# Calculated Grüneisen parameter, minimum optical phonon frequency, elastic constant C33 and longitudinal speed of sound for crystals that contain aluminium

The following table covers 13 crystals that contain aluminium and gives their Grüneisen parameter, minimum optical phonon frequency, elastic constant C33 and longitudinal speed of sound as calculated with PBEsol in VASP 6.6.1.

```
crystal    structure  Grüneisen parameter at 300 K  min. optical phonon at Γ (cm⁻¹)  C33 (GPa)  longitudinal speed of sound (km/s)
Al3NiPtRh       P4mm                           2.3                               83      226.6                                5.55
NbAlCo2       P4/mmm                           1.8                              166      317.8                                6.58
ScAlN2        P4/mmm                           2.5                              183      404.7                               10.55
AlIn3P4         P3m1                           0.5                               44      142.0                                5.22
AlGa2InP4      I-42m                           0.6                               86      123.1                                5.96
Al5Mo         P6_322                           1.6                              149      284.5                                7.86
AlAgSe2        I-42d                           0.4                               26       73.0                                4.14
Al2InAs2N      I-4m2                           0.7                               53       92.5                                5.22
TiAlN2         I-42d                           0.8                              126      253.3                                8.95
Al4C3           R-3m                           1.2                              168      371.2                               10.34
Al2Se3          R-3c                           1.3                              109      144.8                                5.36
TiAl          P4/mmm                           1.4                              271      176.9                                7.44
AlCuTe2        I-42d                           0.8                               55       79.3                                4.14
```

At 271 cm⁻¹, the minimum optical phonon frequency of TiAl is the highest in the set. AlAgSe2 has the lowest, 26 cm⁻¹. A higher minimum optical phonon frequency usually goes with a higher longitudinal speed of sound in this set. One exception is NbAlCo2 compared with TiAlN2. Its minimum optical phonon frequency is higher (166 cm⁻¹ against 126 cm⁻¹), while its longitudinal speed of sound is lower (6.58 km/s against 8.95 km/s). Averaged over the 3 crystals that contain indium, the minimum optical phonon frequency is 61 cm⁻¹. The other crystals average 134 cm⁻¹.